We used SIESTA 5.4.2 with vdW-DF-C09 to calculate the density, formation energy and lattice parameter a of 6 crystals of space group P3m1 that contain carbon. The table shows what came out.

| crystal | density (g/cm³) | formation energy (eV/atom) | a (Å) |
|---|---|---|---|
| TaVC | 11.024 | −0.5797 | 3.00 |
| BaCd2TeC | 6.612 | −0.0139 | 4.30 |
| Zr2Ge2SnC | 5.910 | 0.1561 | 3.29 |
| Si3C | 2.693 | 0.2921 | 3.40 |
| Sn3C | 6.422 | 0.5444 | 3.47 |
| Ge3C | 5.428 | 0.5980 | 3.63 |

Looking at the density, the two ends are TaVC (11.024 g/cm³) and Si3C (2.693 g/cm³). In general, the density goes down as the formation energy goes up, although not in every case. Sn3C and Zr2Ge2SnC depart from this pattern. The formation energy is higher for Sn3C (0.5444 eV/atom) than for Zr2Ge2SnC (0.1561 eV/atom), yet the density of Sn3C, at 6.422 g/cm³, is higher than the 5.910 g/cm³ found for Zr2Ge2SnC. The density rises steadily along Si3C 2.693 g/cm³, Ge3C 5.428 g/cm³, Sn3C 6.422 g/cm³, where one element moves down its group of the periodic table.